# Crystals that contain tungsten: volume per atom and density

Using PBE+D3(BJ) in GPAW, the volume per atom and density were calculated for 14 crystals that contain tungsten, and the results are tabulated below. The mean atomic mass column follows directly from each formula and was not calculated.

```
crystal      structure  volume per atom (Å³)  mean atomic mass (u)  density (g/cm³)
NbW3Se2S6         P3m1                18.214                  82.9             7.56
W3MoSe4S4         P3m1                18.518                  91.0             8.16
NbVReWS8          Pmm2                17.033                  64.2             6.26
WMoS4            P-3m1                17.328                  68.0             6.52
W4As3Te2Cl3         Pm                21.380                 110.1             8.55
W2SeS3              Pm                18.076                  90.5             8.31
NbWSe2S2            Pm                19.243                  83.1             7.17
W2TeS3          Pmc2_1                19.175                  98.6             8.54
WTeS              C2/m                20.955                 114.5             9.07
WAsBr               Pm                20.286                 112.9             9.24
W4Te3S5             Pm                19.889                 106.5             8.89
TiW3SeS7          P3m1                17.833                  75.2             7.01
Ta2WMoS8          P3m1                18.080                  74.8             6.87
TaNbW2Se8         Pmm2                20.488                 106.1             8.60
```

Values of volume per atom range from 17.033 Å³ for NbVReWS8 to 21.380 Å³ for W4As3Te2Cl3. On the whole, the volume per atom rises with the mean atomic mass. W3MoSe4S4 and NbWSe2S2 run against this: W3MoSe4S4 has the higher mean atomic mass (91.0 u against 83.1 u), yet its volume per atom is smaller, 18.518 Å³ against 19.243 Å³.